Below are the volume per atom and formation energy of 8 crystals that contain aluminium. They were calculated, not measured. The method was PBE, and the program was VASP. The column of mean atomic mass was not calculated. It is derived from each formula.

\begin{tabular}{lrrrr}
\hline
crystal & structure & volume per atom (Å³) & mean atomic mass (u) & formation energy (eV/atom) \\
\hline
Al7Fe6Au13 & R-3 & 16.0 & 118.64 & -0.115 \\
AlGa3InAs5 & R3m & 24.9 & 72.56 & -0.336 \\
Al12SbAs8P3 & Cm & 23.3 & 47.41 & -0.481 \\
AlGaCu2S4 & P-3m1 & 19.4 & 44.00 & -0.540 \\
AlCo & WC type & 12.3 & 42.96 & -0.339 \\
Y3Ti2AlO9 & P-3m1 & 11.3 & 35.56 & -3.032 \\
Al2O3 & Pna2\_1 & 9.3 & 20.39 & -3.004 \\
AlPO4 & P3\_121 & 13.8 & 20.33 & -2.664 \\
\hline
\end{tabular}

Crystals with a larger volume per atom mostly have a higher mean atomic mass as well. An exception appears with Al12SbAs8P3 and Al7Fe6Au13. With 23.3 Å³, Al12SbAs8P3 has the larger volume per atom, while Al7Fe6Au13 has 16.0 Å³. The mean atomic mass of Al12SbAs8P3, 47.41 u, is lower than the 118.64 u of Al7Fe6Au13. The mean volume per atom is 11.5 Å³ for the 3 crystals that contain oxygen. For the rest it is 19.2 Å³.

The volumes here come from PBE. They are usually slightly larger than measured, so the densities are slightly too low. These calculations do not show whether every crystal here can be made. Some of them exist only on paper.